This table gives the Young's modulus, Debye temperature and minimum optical phonon frequency of 18 crystals that contain germanium. The values come from PET-MAD-S 1.6+D3(BJ) calculations run in UPET 0.3.1.

```
crystal,structure,Young's modulus (GPa),elastic Debye temperature (K),min. optical phonon at Γ (cm⁻¹)
TiSi4GeN8,F-43m,439.9,992.89,267.4
Si3Ge3N8,R-3m,507.6,983.97,231.3
SiGe5N8,F-43m,458.1,852.68,155.0
MgGeN2,R-3m,392.2,845.70,230.8
Si3Ge3N8,R3,339.2,805.19,176.4
Si3Ge3N8,C2,338.3,803.99,182.9
Si4GePbN8,F-43m,389.6,777.22,167.5
HfSi4GeN8,F-43m,364.4,765.93,186.9
SiGeSn2O8,Cmmm,328.4,690.03,132.7
Si4GeSnN8,Pm,234.5,677.67,91.9
Zn3Si2GeN6,P31m,254.6,654.90,151.2
GePbC2,P-4m2,209.8,425.16,137.2
Si2Ge2SnC,P3m1,137.0,418.36,70.4
Ru2SiGe,P2_1,188.8,389.91,117.3
SrLi2HfGe2,P-62m,108.3,336.33,80.3
BaScGeH,P-6m2,80.0,306.11,46.2
ZrPtGe,half-Heusler,146.6,287.53,184.0
HfPtGe,half-Heusler,150.0,259.26,170.8
```

The highest minimum optical phonon frequency in the table belongs to TiSi4GeN8, at 267.4 cm⁻¹. The lowest belongs to BaScGeH, at 46.2 cm⁻¹. As a rule, a higher Young's modulus comes with a higher minimum optical phonon frequency. The trend is clear but not strict.

SiGeSn2O8 and ZrPtGe form an exception. The Young's modulus of SiGeSn2O8 is 328.4 GPa, against 146.6 GPa for ZrPtGe. The minimum optical phonon frequency of SiGeSn2O8 is 132.7 cm⁻¹, which is lower than the 184.0 cm⁻¹ of ZrPtGe. Split the table by whether the crystals contain tin. The 3 that do have a mean minimum optical phonon frequency of 98.3 cm⁻¹. The others average 165.7 cm⁻¹.